**Elastic constant C44, Fermi velocity, transverse speed of sound and Poisson's ratio of crystals of three elements**

Here we look at 12 crystals of three elements. Their elastic constant C44, Fermi velocity, transverse speed of sound and Poisson's ratio were calculated in GPAW 26.7.0 with PBEsol, and the table below shows the results.

| crystal | structure | C44 (GPa) | mean Fermi velocity (×10⁵ m/s) | transverse speed of sound (km/s) | Poisson's ratio |
|---|---|---|---|---|---|
| NbAlCo2 | P4/mmm | 124.81 | 3.8 | 3.6 | 0.2946 |
| TaNiSi | half-Heusler | 81.12 | 3.9 | 2.8 | 0.3264 |
| MnIrSb | half-Heusler | 51.14 | 4.3 | 2.0 | 0.3721 |
| ZrVN2 | R-3m | 211.41 | 4.5 | 4.9 | 0.2570 |
| Sc2ZnPd | Heusler | 52.34 | 4.6 | 2.6 | 0.3214 |
| TaCuIr2 | P4/mmm | 157.62 | 5.5 | 2.7 | 0.3053 |
| AlGaCo | half-Heusler | 48.22 | 5.6 | 2.9 | 0.3352 |
| NbRuGe | P-6m2 | 69.49 | 5.7 | 3.1 | 0.3207 |
| PdPtTe2 | P-3m1 | 18.47 | 5.8 | 1.4 | 0.4160 |
| HgPbTe2 | P4/mmm | 9.35 | 5.8 | 1.4 | 0.3348 |
| HfGeN2 | P4/mmm | 47.61 | 7.3 | 2.9 | 0.3200 |
| MgZnSn | half-Heusler | 28.38 | 9.0 | 2.2 | 0.3025 |

There is a general tendency in the table for the Fermi velocity to decrease as the elastic constant C44 increases. Contrary to this tendency, TaCuIr2 has a higher elastic constant C44 than MnIrSb (157.62 GPa against 51.14 GPa), while its Fermi velocity is higher (5.5 ×10⁵ m/s against 4.3 ×10⁵ m/s). Another counterexample is found in ZrVN2 and NbAlCo2, since ZrVN2 has the higher elastic constant C44 of the two (211.41 GPa, compared with 124.81 GPa for NbAlCo2) and yet its Fermi velocity, 4.5 ×10⁵ m/s, is higher than the 3.8 ×10⁵ m/s of NbAlCo2. The Fermi velocity is highest for MgZnSn, at 9.0 ×10⁵ m/s, and lowest for NbAlCo2, at 3.8 ×10⁵ m/s.